The table lists lattice parameter a and Debye temperature for 6 crystals of space group Fmm2 that contain nitrogen, calculated with PET-OMat-S in UPET.

```
crystal      a (Å)  elastic Debye temperature (K)
GaIn3As2N2    7.64                            287
Ga3InAs2N2    7.33                            341
In8AsN7       7.33                            344
Y2Sc4GaInN8   6.58                            595
Cr2WMoN4      5.49                            606
Al2B2P3N      6.58                            754
```

A lower Debye temperature is mostly found in crystals whose lattice parameter a is larger. Compare Al2B2P3N and Cr2WMoN4: the lattice parameter a is larger for Al2B2P3N (6.58 Å, against 5.49 Å), but the Debye temperature is higher (754 K, against 606 K). Averaged over the 3 crystals that contain arsenic, the lattice parameter a is 7.43 Å. The remaining crystals average 6.22 Å.